# Calculation results for crystals that contain boron, Young's modulus, minimum optical phonon frequency, density and mean nearest-neighbour distance

Below are 14 crystals that contain boron. For each, the Young's modulus, minimum optical phonon frequency, density and mean nearest-neighbour distance were calculated. The calculations used PET-OMAD-S in UPET.

<table>
<tr><th>crystal</th><th>structure</th><th>Young's modulus (GPa)</th><th>min. optical phonon at Γ (cm⁻¹)</th><th>density (g/cm³)</th><th>mean nearest-neighbour distance (Å)</th></tr>
<tr><td>TaWB2</td><td>R-3m</td><td>366.10</td><td>114</td><td>14.1</td><td>2.24</td></tr>
<tr><td>ScTaB4</td><td>Pmmm</td><td>488.45</td><td>233</td><td>8.1</td><td>2.00</td></tr>
<tr><td>Nb3B2C</td><td>Amm2</td><td>312.28</td><td>92</td><td>7.3</td><td>1.96</td></tr>
<tr><td>In4BSb4As</td><td>R3m</td><td>54.67</td><td>25</td><td>5.7</td><td>2.60</td></tr>
<tr><td>B3SbAs2</td><td>I-4m2</td><td>213.43</td><td>122</td><td>5.6</td><td>2.11</td></tr>
<tr><td>AlIn2BAs4</td><td>Cm</td><td>84.66</td><td>37</td><td>5.2</td><td>2.32</td></tr>
<tr><td>B3SbAsP</td><td>Imm2</td><td>230.85</td><td>130</td><td>5.1</td><td>2.06</td></tr>
<tr><td>VAlB</td><td>Cmcm</td><td>368.71</td><td>247</td><td>4.6</td><td>2.08</td></tr>
<tr><td>YB2C2</td><td>P4/mbm</td><td>321.38</td><td>151</td><td>4.5</td><td>1.75</td></tr>
<tr><td>AlBSbP</td><td>R3m</td><td>130.61</td><td>99</td><td>4.1</td><td>2.14</td></tr>
<tr><td>GaB4P2N3</td><td>R3m</td><td>314.40</td><td>115</td><td>3.9</td><td>1.66</td></tr>
<tr><td>GaBP2</td><td>R3m</td><td>162.73</td><td>114</td><td>3.8</td><td>2.07</td></tr>
<tr><td>BaBC7</td><td>Amm2</td><td>203.73</td><td>121</td><td>3.3</td><td>1.61</td></tr>
<tr><td>AlB3P4</td><td>P3m1</td><td>208.63</td><td>98</td><td>2.8</td><td>2.02</td></tr>
</table>

The Young's modulus tends to follow the minimum optical phonon frequency. It is mostly higher where the minimum optical phonon frequency is higher. Check B3SbAsP and TaWB2 for yourself. B3SbAsP has the higher minimum optical phonon frequency (130 cm⁻¹, against 114 cm⁻¹ for TaWB2), yet its Young's modulus (230.85 GPa) is lower than that of TaWB2 (366.10 GPa).

The tendency fails for BaBC7 and Nb3B2C too. With 121 cm⁻¹ against 92 cm⁻¹, BaBC7 has the higher minimum optical phonon frequency. Its Young's modulus, 203.73 GPa, is lower than the 312.28 GPa found for Nb3B2C. The crystals that contain arsenic number 4. They have a mean Young's modulus of 145.90 GPa. For the rest it is 287.70 GPa.